We calculated the maximum zone-centre phonon frequency without LO shift, Poisson's ratio, elastic constant C13 and Debye temperature of 15 crystals of three elements with PET-OMat-S in UPET and list the results below.

```
crystal   structure  max. phonon at Γ, no LO shift (cm⁻¹)  Poisson's ratio  C13 (GPa)  elastic Debye temperature (K)
LiInTe2       I-42d                                293.04           0.3275       19.9                            143
FeCo2Ni        P4mm                                274.59           0.2907      130.7                            452
Cd2PCl         P3m1                                290.94           0.3202        9.0                            169
TiNbCo6      P4/mmm                                269.74           0.2799      160.5                            500
HfTi4N5        I4/m                                597.68           0.2664      141.8                            688
ZrMoN2         R-3m                                550.17           0.3807      187.9                            458
Al8Si5B        R-3m                                416.34           0.4247       44.5                            275
PrCdAu     P6_3/mmc                                139.78           0.3532       39.3                            161
CdPbP2        I-42d                                288.62           0.3077       39.5                            212
Fe4CoNi5     P4/mmm                                282.79           0.2883      139.2                            470
HfTi6C7        R-3m                                705.11           0.2253      135.8                            766
V3Al3N8         P-6                                915.49           0.3732      114.5                            537
CoNi2Pd         R3m                                278.55           0.3018      102.2                            426
VWN2           P3m1                                627.40           0.2284      171.2                            702
SiGe5N8        R-3m                                808.58           0.1751       48.9                            829
```

Ordered by Poisson's ratio, the crystals fall roughly into the reverse order of Debye temperature. The trend does not hold for V3Al3N8 relative to CoNi2Pd. The Poisson's ratio is higher for V3Al3N8 (0.3732) than for CoNi2Pd (0.3018), while the Debye temperature is higher for V3Al3N8 (537 K) than for CoNi2Pd (426 K). ZrMoN2 and Cd2PCl also break the trend: the Poisson's ratio of ZrMoN2 is higher, at 0.3807 compared with 0.3202, yet its Debye temperature is higher, at 458 K compared with 169 K. The lowest Debye temperature, 143 K, belongs to LiInTe2, and the highest, 829 K, to SiGe5N8. Averaged over the 3 crystals that contain cadmium, the Debye temperature is 181 K, against 520 K for the rest.